# Mean nearest-neighbour distance, formation energy and density of crystals of 5 elements

I calculated the mean nearest-neighbour distance, formation energy and density of 7 crystals of 5 elements with HSE06, using VASP, and the table lists the results. I did not calculate the mean atomic mass: it follows from the formula alone.

\begin{tabular}{lrrrr}
\hline
crystal & mean nearest-neighbour distance (Å) & formation energy (eV/atom) & mean atomic mass (u) & density (g/cm³) \\
\hline
Ga6Cu2As3PTe4 (Fmm2) & 2.4851 & -0.433 & 81.97 & 5.50 \\
Mg2ZnAl3Sb3Te3 (Cm) & 2.6869 & -0.552 & 78.58 & 4.26 \\
ZnAlCdAgS4 (I-4) & 2.3455 & -0.866 & 55.11 & 4.17 \\
Al2InSi3C3N3 (P31m) & 1.8594 & -0.648 & 27.59 & 4.17 \\
ZnCuAgSiS4 (I-4) & 2.2424 & -0.618 & 49.14 & 4.16 \\
ZnBeGeSnP4 (Ama2) & 2.2916 & -0.225 & 48.70 & 4.05 \\
Be2SiGeAs2P2 (P1) & 2.2171 & -0.339 & 41.32 & 3.81 \\
\hline
\end{tabular}

On the whole, the density is higher where the mean atomic mass is higher. The density of ZnBeGeSnP4 is lower than that of Al2InSi3C3N3 (4.05 g/cm³ against 4.17 g/cm³), even though ZnBeGeSnP4 has the higher mean atomic mass (48.70 u against 27.59 u). For density I use the mean atomic mass divided by the volume per atom. Mass in u over volume in Å³, multiplied by 1.6605, yields g/cm³. The highest density in the table belongs to Ga6Cu2As3PTe4 (5.50 g/cm³), the lowest to Be2SiGeAs2P2 (3.81 g/cm³).